Each of the 9 films that contain germanium below is given with its minimum direct gap, mean nearest-neighbour distance and surface energy. These were calculated with r2SCAN+D3(BJ) in the unnamed code.

```
crystal          crystal structure    film  minimum direct gap (eV)  mean nearest-neighbour distance (Å)  surface energy (J/m²)
Zn2GeSnAs4(100)                I-4   5.7 Å                    0.234                                2.430                   0.96
SiGeSnN4(010)               P2_1/m   7.8 Å                    0.480                                1.770                   2.19
Ag2GeTeS2(010)                Imm2  17.8 Å                    0.513                                2.367                   0.42
Ag2HgGeSe4(100)              I-42m  14.7 Å                    0.797                                2.450                   0.55
MgGeN2(11-20)                 P3m1   4.9 Å                    1.222                                1.841                   1.65
ZnGeO3(10-11)                  R-3   4.1 Å                    3.011                                1.880                   1.10
Ga2SiGeO7(010)                  Cm  12.2 Å                    3.086                                1.722                   1.70
SiGeO4(010)                   Cmmm  15.3 Å                    3.165                                1.790                   1.55
ThGeO4(100)               I4_1/amd  10.9 Å                    4.399                                1.847                   1.01
```

Ag2HgGeSe4(100) has the largest mean nearest-neighbour distance in the table, 2.450 Å. Ga2SiGeO7(010) has the smallest mean nearest-neighbour distance, 1.722 Å. A higher surface energy goes with a smaller mean nearest-neighbour distance in most cases here. An exception is Zn2GeSnAs4(100). It has a higher surface energy than Ag2GeTeS2(010) (0.96 J/m² and 0.42 J/m²), yet a larger mean nearest-neighbour distance (2.430 Å and 2.367 Å).